The table below lists the minimum direct gap, density and volume per atom of 15 crystals of four elements, all calculated with PBEsol in VASP.

```
crystal,minimum direct gap (eV),density (g/cm³),volume per atom (Å³)
CaZnSi2O6 (C2/c),4.19,3.85,11.1
Al2Ga2Sb3P (P-4m2),0.62,4.59,26.7
CsMgAgSe2 (P-4m2),0.57,4.63,30.3
Mg3ZnSn2O8 (R-3m),1.22,5.26,11.4
Y2Sc3GaN6 (P3m1),1.01,5.42,11.9
BaSrTiO4 (I4mm),2.05,5.57,14.3
Y2MgSnO6 (P4/mmm),2.78,5.75,12.0
Y2ScGaN4 (R3m),1.30,5.89,12.3
SiGeSn2O8 (Imm2),1.64,6.18,10.4
AlGa2In3N6 (Cm),0.68,6.25,13.2
La2TiSnO6 (R-3),1.17,6.32,14.2
Zn2WGeO6 (R3),1.66,6.76,11.9
ZrHf2TiSe8 (P-42m),0.22,6.94,22.5
Hg2PbTe2Se (Imm2),0.47,7.22,36.1
NaHf2BiO6 (P4mm),2.83,8.25,13.8
```

Among the crystals listed, NaHf2BiO6 has the highest density, at 8.25 g/cm³, while CaZnSi2O6 has the lowest, at 3.85 g/cm³. The density and the volume per atom appear to be unrelated for the crystals considered here. To obtain the density in g/cm³, the mean atomic mass in u is divided by the volume per atom in Å³ and the result is multiplied by 1.6605.